The table lists the gap between filled and empty levels and defect formation energy of 8 point defects in crystals that contain mercury, calculated with PBEsol in GPAW.

```json
[
  {"crystal": "Cd5HgS6", "crystal structure": "Cm", "defect": "Cd vacancy (site 1 of 5), cell of 23 atoms", "gap between filled and empty levels (eV)": 0.00, "defect formation energy (eV)": 3.766},
  {"crystal": "Zn2HgSeS2", "crystal structure": "P3m1", "defect": "Zn vacancy (site 1 of 4), cell of 35 atoms", "gap between filled and empty levels (eV)": 0.00, "defect formation energy (eV)": 2.969},
  {"crystal": "Zn2HgTe2Se", "crystal structure": "P3m1", "defect": "Hg-on-Te antisite (next to 4 Zn), cell of 24 atoms", "gap between filled and empty levels (eV)": 0.22, "defect formation energy (eV)": 2.385},
  {"crystal": "CdHgSeS", "crystal structure": "Pmm2", "defect": "Se-on-Hg antisite, cell of 32 atoms", "gap between filled and empty levels (eV)": 0.23, "defect formation energy (eV)": 1.846},
  {"crystal": "Cd3HgSe4", "crystal structure": "R3m", "defect": "Se-on-Hg antisite, cell of 32 atoms", "gap between filled and empty levels (eV)": 0.16, "defect formation energy (eV)": 1.747},
  {"crystal": "Zn2CdHg3Te6", "crystal structure": "Cm", "defect": "Hg-on-Zn antisite (site 2 of 2), cell of 24 atoms", "gap between filled and empty levels (eV)": 0.02, "defect formation energy (eV)": 0.423},
  {"crystal": "K2Hg2BiSb", "crystal structure": "P-6m2", "defect": "Bi-on-Sb antisite, cell of 24 atoms", "gap between filled and empty levels (eV)": 0.00, "defect formation energy (eV)": 0.187},
  {"crystal": "ZnHg2Te3", "crystal structure": "C2", "defect": "Li interstitial, cell of 25 atoms", "gap between filled and empty levels (eV)": 0.00, "defect formation energy (eV)": -0.565}
]
```

Knowing the defect formation energy of a crystal here says little about its gap between filled and empty levels. The 4 crystals that contain selenium have a mean gap between filled and empty levels of 0.15 eV, the others one of 0.01 eV.

All defects are taken as neutral. Their energies are given for atoms exchanged with the pure elements.